**Crystals of four elements: band gap, bulk modulus and volume per atom**

With PBEsol in VASP, we calculate the band gap, bulk modulus and volume per atom of 10 crystals of four elements and list them below.

```
crystal             band gap (eV)  bulk modulus (GPa)  volume per atom (Å³)
InCd2AuSe4 (I-42m)           0.00                55.9                 27.69
AlGa3In2Sb6 (P3m1)           0.00                48.2                 30.73
Zr4Zn3SnO12 (Im-3)           3.44               195.4                 12.02
SrHfSb2Te2 (P4mm)            0.00                59.0                 27.60
GaBSbAs (Pmm2)               0.00                81.0                 20.29
GaAuAsP (P3m1)               0.00                80.8                 21.54
KNaAl2Ge2 (P4mm)             0.00                28.5                 23.40
ScCuTeO (Pmm2)               0.00                81.3                 17.70
Cs2RbKS6 (Cm)                1.38                15.9                 30.27
GaB2PN2 (I-4m2)              0.77               214.4                  9.54
```

The bulk modulus is highest for GaB2PN2 and lowest for Cs2RbKS6: 214.4 GPa against 15.9 GPa. Crystals with a larger volume per atom mostly have a lower bulk modulus. InCd2AuSe4 and KNaAl2Ge2 break the tendency. The volume per atom is larger for InCd2AuSe4 (27.69 Å³, against 23.40 Å³), while the bulk modulus is higher for InCd2AuSe4 (55.9 GPa, against 28.5 GPa).